Table contents: refractive index at 193 nm, density and median optical transition energy of 7 crystals of space group P4/mmm that contain oxygen, from HSE06 calculations performed with VASP 6.6.1.

| crystal | refractive index at 193 nm | density (g/cm³) | median optical transition energy (eV) |
|---|---|---|---|
| Sr2TaAlO6 | 2.51 | 6.676 | 11.13 |
| LaYAl2O6 | 2.57 | 6.062 | 11.05 |
| Sr2ZrSnO6 | 2.47 | 5.794 | 10.78 |
| Ba2HfTiO6 | 2.03 | 7.339 | 9.87 |
| SrCaTi2O6 | 2.22 | 4.569 | 8.52 |
| ZrSnPb2O6 | 2.47 | 8.598 | 7.64 |
| ZrGe2SnO6 | 1.86 | 5.634 | 6.13 |

The data show a general trend of refractive index at 193 nm rising with median optical transition energy. Compared with ZrSnPb2O6, Ba2HfTiO6 has a higher median optical transition energy (9.87 eV against 7.64 eV), while its refractive index at 193 nm is lower (2.03 against 2.47). The 3 crystals that contain zirconium have a mean median optical transition energy of 8.18 eV, against 10.14 eV for the remainder.